## Worked example: net spin moment per atom and band gap on the k-point mesh of crystals that contain oxygen

For this exercise we take 14 crystals that contain oxygen and tabulate their net spin moment per atom and band gap on the k-point mesh, values that were calculated with r2SCAN using VASP. The crystal structures used here had been relaxed beforehand with another method, PBE+U. Zero stands for any gap under 0.1 eV. The mean atomic mass is simply obtained from the formula of each crystal, not from the calculations. We should add that calculations like these do not establish that all of the crystals can be made. Some of them exist only on paper.

```
crystal,structure,net moment per atom (μB),gap on the k-point mesh (eV),mean atomic mass (u)
K3Fe2O4,Fdd2,0.000,0.46,33
Ca2NiB2O6,P2_1/c,0.182,2.95,23
Nb2FeCo2O8,C2/c,0.769,0.00,38
Ca2VTl3O6,Fddd,0.000,1.82,70
K2Ti7Cr2O19,C2/m,0.133,0.00,27
K3CoO3,C2/m,0.000,1.01,32
CrTl2O2F,P-3m1,0.498,0.00,85
La2Ti3CoO10,I-4m2,0.188,1.17,40
Na2MnSi2O6,Fdd2,0.454,2.61,23
LiVOF2,C2/c,0.000,0.91,22
Sr3VRu2O9,P6_3/mmc,0.000,0.00,44
Li4MnTe3O12,P2,0.150,1.00,33
Ca3VPtO6,R-3c,0.000,0.88,42
Li2FeSi2O6,C2/c,0.364,0.94,20
```

Taking the 4 crystals that contain vanadium as one group, we find a mean net spin moment per atom of 0.000 μB, and for all other crystals 0.274 μB. No clear connection between the mean atomic mass and the net spin moment per atom can be read from these values.